VASP was used with r2SCAN to calculate the maximum zone-centre phonon frequency without LO shift, minimum optical phonon frequency and density of 9 crystals of space group Pmm2. The table gives the results. The mean atomic mass was worked out from the formula. The calculations did not produce it.

```
crystal      mean atomic mass (u)  max. phonon at Γ, no LO shift (cm⁻¹)  min. optical phonon at Γ (cm⁻¹)  density (g/cm³)
SnPbTe2                    145.28                                  88.3                           −38.36             7.08
YZrHf2                     134.28                                 174.4                            74.02             9.07
CdHgTeSe                   129.89                                 168.5                            19.37             6.68
TaNb3Bi2As2                128.43                                 246.1                            46.53            10.50
TaNb3Sb4                   118.34                                 233.0                            54.79             9.26
PbSnS2                      97.51                                 159.2                          −115.32             6.21
AlGa2InSb4                  96.04                                 325.9                            35.43             5.22
Si2GeC                      35.20                                 609.7                           168.40             3.77
ScAl3N4                     22.74                                 762.5                           188.99             3.32
```

In density, TaNb3Bi2As2 leads the table with 10.50 g/cm³. ScAl3N4 comes last with 3.32 g/cm³. In most pairs of crystals, the one with the higher mean atomic mass also has the higher density. SnPbTe2 is an exception. Its mean atomic mass is higher than that of TaNb3Bi2As2, 145.28 u against 128.43 u. Yet its density is lower, 7.08 g/cm³ against 10.50 g/cm³. Compared with TaNb3Bi2As2, SnPbTe2 has heavier atoms. It is nevertheless the less dense crystal. Its atoms are spread out more, at 34.09 Å³ per atom against 20.30 Å³. Density depends on mean atomic mass and volume per atom, and here the volume dominates. The tendency fails for CdHgTeSe and TaNb3Sb4 too. With 129.89 u against 118.34 u, CdHgTeSe has the higher mean atomic mass. Its density, 6.68 g/cm³, is lower than the 9.26 g/cm³ found for TaNb3Sb4. CdHgTeSe has the heavier atoms, yet it is the less dense of the two. Its atoms take up more room: 32.28 Å³ per atom against 21.22 Å³ for TaNb3Sb4. That accounts for it, since density is mean atomic mass over volume per atom. With 129.89 u and 128.43 u, the mean atomic mass of CdHgTeSe and TaNb3Bi2As2 is nearly the same. The density of CdHgTeSe is 6.68 g/cm³, that of TaNb3Bi2As2 is 10.50 g/cm³. The phonon table lists imaginary frequencies as negative numbers. Any such value means the structure is not stable in this arrangement.